**Results for crystals of space group R3: formation energy and band gap**

The table lists the formation energy and band gap of 17 crystals of space group R3, calculated with PBEsol in GPAW 26.7.0. The column of mean atomic mass is derived from the formula rather than calculated.

```json
[
  {"crystal": "MgTi2NiO6", "mean atomic mass (u)": 27.47, "formation energy (eV/atom)": -2.57, "band gap (eV)": 1.2},
  {"crystal": "Sc2FeCoO6", "mean atomic mass (u)": 30.07, "formation energy (eV/atom)": -2.29, "band gap (eV)": 0.6},
  {"crystal": "Li2CrGeS6", "mean atomic mass (u)": 33.09, "formation energy (eV/atom)": -0.54, "band gap (eV)": 0.0},
  {"crystal": "Si7Ge", "mean atomic mass (u)": 33.65, "formation energy (eV/atom)": 0.13, "band gap (eV)": 0.0},
  {"crystal": "NaLiMn2Cl6", "mean atomic mass (u)": 35.25, "formation energy (eV/atom)": -1.36, "band gap (eV)": 2.0},
  {"crystal": "Sc2Al3In3O12", "mean atomic mass (u)": 35.37, "formation energy (eV/atom)": -2.60, "band gap (eV)": 3.1},
  {"crystal": "Ti3InO6", "mean atomic mass (u)": 35.44, "formation energy (eV/atom)": -2.54, "band gap (eV)": 0.0},
  {"crystal": "Si7Sn", "mean atomic mass (u)": 39.41, "formation energy (eV/atom)": 0.16, "band gap (eV)": 0.0},
  {"crystal": "Zn5CdO6", "mean atomic mass (u)": 44.61, "formation energy (eV/atom)": -1.38, "band gap (eV)": 0.4},
  {"crystal": "Co8Si7Ge", "mean atomic mass (u)": 46.29, "formation energy (eV/atom)": -0.65, "band gap (eV)": 0.0},
  {"crystal": "TiFe2BiO6", "mean atomic mass (u)": 46.45, "formation energy (eV/atom)": -1.66, "band gap (eV)": 0.0},
  {"crystal": "Y2ScBiO6", "mean atomic mass (u)": 52.77, "formation energy (eV/atom)": -3.00, "band gap (eV)": 3.2},
  {"crystal": "Co3IrSi4", "mean atomic mass (u)": 60.17, "formation energy (eV/atom)": -0.67, "band gap (eV)": 0.0},
  {"crystal": "WGe3Pb3O12", "mean atomic mass (u)": 63.96, "formation energy (eV/atom)": -1.62, "band gap (eV)": 3.6},
  {"crystal": "Co3IrSi3Ge", "mean atomic mass (u)": 65.74, "formation energy (eV/atom)": -0.57, "band gap (eV)": 0.0},
  {"crystal": "Al3Pd4Ge", "mean atomic mass (u)": 72.41, "formation energy (eV/atom)": -0.81, "band gap (eV)": 0.0},
  {"crystal": "Al3Pt4Ge", "mean atomic mass (u)": 116.74, "formation energy (eV/atom)": -0.84, "band gap (eV)": 0.0}
]
```

The formation energy and the band gap tend to move in opposite directions across the table. The tendency does not hold for NaLiMn2Cl6 and Ti3InO6: the formation energy of NaLiMn2Cl6 is higher (-1.36 eV/atom against -2.54 eV/atom), but its band gap, 2.0 eV, is larger than that of Ti3InO6, 0.0 eV. The formation energy hardly separates NaLiMn2Cl6 from Zn5CdO6, at -1.36 eV/atom and -1.38 eV/atom, while the band gap does, at 2.0 eV and 0.4 eV. As is usual for PBEsol, the calculated band gaps tend to be smaller than measured ones.